Calculated Poisson's ratio and Debye temperature of crystals that contain aluminium

Listed below are the Poisson's ratio and Debye temperature of 18 crystals that contain aluminium. The numbers come from calculations with PBEsol as the method and the unnamed code as the code.

| crystal | Poisson's ratio | elastic Debye temperature (K) |
|---|---|---|
| NaAlS2 (I-42d) | 0.35 | 280 |
| ScAlBi2O6 (R3) | 0.34 | 385 |
| Al5FeCu4 (P4/mmm) | 0.32 | 454 |
| Al4CoIr2 (R-3m) | 0.32 | 394 |
| Al3AsPN (P3m1) | 0.32 | 450 |
| TiAlN2 (P-4m2) | 0.32 | 698 |
| TaAl2SbO8 (Cm) | 0.31 | 542 |
| AlIn3N4 (Pm) | 0.31 | 442 |
| Lu2ScAlO6 (P-6m2) | 0.31 | 485 |
| Ti2AlCu (P3m1) | 0.31 | 433 |
| MnAlFeNi (F-43m) | 0.28 | 561 |
| ZnAl2O4 (spinel) | 0.28 | 745 |
| Al2GaInP4 (Pm) | 0.28 | 412 |
| Al4SbAsP2 (R3m) | 0.27 | 398 |
| Al5Ga3Sb4As4 (Cm) | 0.27 | 289 |
| AlInSe2 (C2/c) | 0.26 | 182 |
| ThAl8Ni4 (I4/mmm) | 0.23 | 515 |
| Al4InN5 (R-3m) | 0.20 | 909 |

Sorting by Poisson's ratio does not put the Debye temperature values into any recognisable order. Averaged over the 4 crystals that contain nitrogen, the Debye temperature is 625 K, and over the remaining ones it is 434 K. The Debye temperature spans from 182 K for AlInSe2 to 909 K for Al4InN5.